### Effective electron mass and volume per atom calculated for crystals that contain nitrogen

We calculated the effective electron mass and volume per atom of 11 crystals that contain nitrogen with PBEsol, using the unnamed code, and collect the results in the table below.

| crystal | electron mass (mₑ) | volume per atom (Å³) |
|---|---|---|
| Th2BrN2Cl (P2_1/m) | 0.64 | 19.64 |
| Ga2InN3 (Cmc2_1) | 0.11 | 12.58 |
| InAlN2 (P-3m1) | 0.18 | 12.53 |
| YSc2In2N5 (P1) | 0.47 | 12.36 |
| SiGe5N8 (Cc) | 0.30 | 12.09 |
| HfGe5N8 (I-4) | 0.22 | 11.97 |
| TiSi2Ge3N8 (Pm) | 1.40 | 11.95 |
| Al2Ga3N5 (R3m) | 0.21 | 11.02 |
| Sc4Ga3N7 (C2/m) | 0.43 | 10.45 |
| YAl4Ga4InN10 (Pm) | 0.31 | 9.74 |
| B3PC6N2 (P1) | 0.41 | 6.60 |

Among the crystals considered, TiSi2Ge3N8 has the largest effective electron mass (1.40 mₑ), whereas Ga2InN3 has the smallest effective electron mass (0.11 mₑ). The volume per atom does not follow the effective electron mass in any clear way across the table.